Here are 14 films with (11-20) faces with their electron affinity and ionisation energy. Every value was computed with vdW-DF-cx, and the runs were done in SIESTA 5.4.2. The geometries used here come from an earlier relaxation with PBEsol.

\begin{tabular}{lrrrr}
\hline
crystal & crystal structure & film & electron affinity (eV) & ionisation energy (eV) \\
\hline
SrMg2CO(11-20) & P3m1 & 3.7 Å & 2.12 & 2.2 \\
Ta6BiAs2P3(11-20) & – & 10 Å, Bi at the surface & 4.07 & 4.1 \\
Hf2VSi3C6(11-20) & – & 10 Å, V at the surface & 4.20 & 4.3 \\
Ta6SbAs2P3(11-20) & – & 10 Å, Sb at the surface & 4.32 & 4.4 \\
CrAgS2(11-20) & R3m & 6.9 Å & 4.76 & 4.9 \\
In5SbP4(11-20) & R3m & 8.5 Å & 3.76 & 4.9 \\
GaInSbAs(11-20) & P3m1 & 6.5 Å & 4.25 & 5.0 \\
MgS2(11-20) & R-3m & 7.9 Å & 3.97 & 5.1 \\
InAgO2(11-20) & R-3m & 6.6 Å & 4.62 & 5.2 \\
AlAuTe2(11-20) & R3m & 4.5 Å & 3.34 & 5.3 \\
Al3As2P(11-20) & P3m1 & 7.9 Å & 4.21 & 5.4 \\
AlGa4P5(11-20) & R3m & 3.8 Å & 3.62 & 5.5 \\
LiNbO3(11-20) & R3c & 5.1 Å & 2.75 & 6.2 \\
Li2NbBiO6(11-20) & R-3 & 7.8 Å & 6.02 & 7.0 \\
\hline
\end{tabular}

There is no clear link between the electron affinity and the ionisation energy in these results. The highest ionisation energy belongs to Li2NbBiO6(11-20) and the lowest ionisation energy to SrMg2CO(11-20), with 7.0 eV and 2.2 eV respectively.